Calculated density of states near the Fermi level and Fermi velocity of crystals that contain rhodium

The table lists the density of states near the Fermi level and Fermi velocity of 10 crystals that contain rhodium, calculated with PBE in Elk 10.4.9. Structural relaxation had been done separately, with PBEsol. Unlike the other columns, the mean atomic mass was fixed by the formula alone.

| crystal | DOS within 0.2 eV of the Fermi level (states/eV per atom) | mean atomic mass (u) | mean Fermi velocity (×10⁵ m/s) |
|---|---|---|---|
| AlRh (R-3m) | 0.697 | 64.9 | 5.3 |
| MnNiRhGe (F-43m) | 0.790 | 72.3 | 3.5 |
| FeRh (CsCl type) | 0.989 | 79.4 | 3.1 |
| CuRh (WC type) | 1.432 | 83.2 | 2.6 |
| TiRh3 (Cu3Au type) | 0.868 | 89.1 | 4.2 |
| NiRhRu2 (P3m1) | 1.172 | 90.9 | 3.4 |
| CdRh2Sn (Heusler) | 0.606 | 109.2 | 3.8 |
| Hf2VRh (P4/mmm) | 1.038 | 127.7 | 3.2 |
| Ta2CuRh (I4/mmm) | 0.809 | 132.1 | 4.5 |
| TaRhWMo (F-43m) | 1.213 | 140.9 | 3.2 |

Crystals with a higher density of states near the Fermi level mostly had a lower Fermi velocity. This did not hold for TiRh3 and MnNiRhGe. TiRh3 had a higher density of states near the Fermi level (0.868 states/eV per atom, against 0.790 states/eV per atom for MnNiRhGe), and yet its Fermi velocity was higher: 4.2 ×10⁵ m/s against 3.5 ×10⁵ m/s. AlRh had the highest Fermi velocity, 5.3 ×10⁵ m/s, and CuRh the lowest, 2.6 ×10⁵ m/s.